### Volume per atom, static permittivity and band gap of crystals of space group Immm

Calculations with PBEsol, run in the unnamed code, provide the volume per atom, static permittivity and band gap of the 12 crystals of space group Immm in the table below. Unlike the other columns, the mean atomic mass comes from the formula alone, not from the calculations.

| crystal | volume per atom (Å³) | mean atomic mass (u) | static relative permittivity | band gap (eV) |
|---|---|---|---|---|
| Hf3SnO8 | 12.4 | 65.18 | 24 | 2.7 |
| NaLi5CdBr8 | 22.6 | 53.96 | 13 | 3.2 |
| Hf2SiSnO8 | 11.2 | 52.65 | 21 | 2.0 |
| Ba3SrO8 | 15.5 | 52.30 | 19 | 2.2 |
| SrZn2O3 | 12.2 | 44.40 | 26 | 1.3 |
| BaSr3O8 | 14.3 | 44.02 | 17 | 2.6 |
| Zr3SnO8 | 12.6 | 43.36 | 31 | 2.5 |
| Li4AgBr2Cl3 | 18.7 | 40.18 | 21 | 2.8 |
| Sr2CaF6 | 15.0 | 36.59 | 8 | 6.9 |
| MgZn3F8 | 11.5 | 31.04 | 7 | 4.0 |
| SrMg2O3 | 12.1 | 30.70 | 17 | 3.3 |
| NaC | 17.5 | 17.50 | 6 | 3.4 |

The static permittivity ranges from 6 for NaC to 31 for Zr3SnO8. The static permittivity and the band gap tend to move in opposite directions: a higher static permittivity usually comes with a smaller band gap.

Hf3SnO8 runs against this tendency: its static permittivity is higher than that of Ba3SrO8 (24 against 19), yet its band gap is larger (2.7 eV against 2.2 eV). If we average over the 7 crystals that contain oxygen, we obtain a static permittivity of 22. The remaining crystals give 11.